**Computed lattice parameter b, formation energy and volume per atom for crystals of space group Pm that contain silicon**

For 12 crystals of space group Pm that contain silicon I computed the lattice parameter b, formation energy and volume per atom with RPBE. The calculations were carried out in SIESTA 5.4.2, and the table summarizes the results.

| crystal | b (Å) | formation energy (eV/atom) | volume per atom (Å³) |
|---|---|---|---|
| NiPd4PtSi3 | 3.464 | -0.564 | 14.4 |
| NiPd3Pt4Si8 | 3.527 | -0.536 | 15.2 |
| CoNiSiGe | 3.278 | -0.288 | 13.1 |
| Co2Ni2PtSi3 | 2.772 | -0.246 | 12.7 |
| ZrNb3Si4 | 3.781 | -0.632 | 16.3 |
| ZrTiSiGe | 3.814 | -0.703 | 17.5 |
| ZrVSiGe | 3.799 | -0.435 | 16.8 |
| Mg3In3SiGe | 4.384 | 0.041 | 24.6 |
| ZrV3Si4 | 3.707 | -0.463 | 14.7 |
| PdPtSi2 | 3.549 | -0.542 | 15.5 |
| NiPdPt2Si4 | 3.520 | -0.530 | 14.8 |
| ZrTa3Si4 | 3.820 | -0.509 | 16.1 |

Of the crystals in the table, Mg3In3SiGe has the largest lattice parameter b, 4.384 Å, and Co2Ni2PtSi3 has the smallest, 2.772 Å. As a rule, though not without exception, a crystal with a larger lattice parameter b also has a larger volume per atom here. The trend breaks down for ZrV3Si4 relative to NiPd3Pt4Si8. Its lattice parameter b is larger, at 3.707 Å against 3.527 Å, but its volume per atom is smaller, at 14.7 Å³ against 15.2 Å³. In the series ZrV3Si4 3.707 Å, ZrNb3Si4 3.781 Å, ZrTa3Si4 3.820 Å, where only one element changes down a group, the lattice parameter b rises at every step. I find a mean lattice parameter b of 3.312 Å for the 5 crystals that contain nickel, and of 3.836 Å for the rest.